Results for films with (11-20) faces: minimum direct gap and surface energy relative to the bulk and H2

The table lists minimum direct gap and surface energy relative to the bulk and H2 for 14 films with (11-20) faces. I calculated every value with r2SCAN, running VASP 6.6.1.

```
crystal          crystal structure              film  minimum direct gap (eV)  surface energy against bulk and H2 (J/m²)
SiC(11-20)                wurtzite   4.6 Å, H-capped                    4.128                                      0.015
Si3Sn(11-20)                  P3m1   4.0 Å, H-capped                    3.329                                      0.141
Si2GeSn(11-20)                P3m1   6.2 Å, H-capped                    2.650                                      0.201
SiSn(11-20)               wurtzite   6.3 Å, H-capped                    2.583                                      0.303
Si5Sn(11-20)                  P3m1   4.0 Å, H-capped                    2.312                                      0.110
Si2Ge3Sn(11-20)               P3m1   4.1 Å, H-capped                    2.297                                      0.219
SiGeSn2(11-20)                P3m1   6.3 Å, H-capped                    2.180                                      0.142
SiGe(11-20)               wurtzite   9.9 Å, H-capped                    2.106                                      0.245
Si2Ge(11-20)                  P3m1   5.8 Å, H-capped                    1.746                                      0.187
Si3Ge2Sn(11-20)               P3m1   8.1 Å, H-capped                    1.438                                      0.173
SiGe3(11-20)                   R3m   7.9 Å, H-capped                    1.432                                      0.288
Si4GeSn(11-20)                P3m1   8.1 Å, H-capped                    1.413                                      0.121
Si3GeSn2(11-20)               P3m1   8.2 Å, H-capped                    1.212                                      0.002
Si(11-20)                      R-3  16.4 Å, H-capped                    0.485                                      0.065
```

Of all the crystals here, SiSn(11-20) has the highest surface energy relative to the bulk and H2 (0.303 J/m²) and Si3GeSn2(11-20) the lowest (0.002 J/m²). For these crystals, the minimum direct gap does not follow the surface energy relative to the bulk and H2 in any obvious way.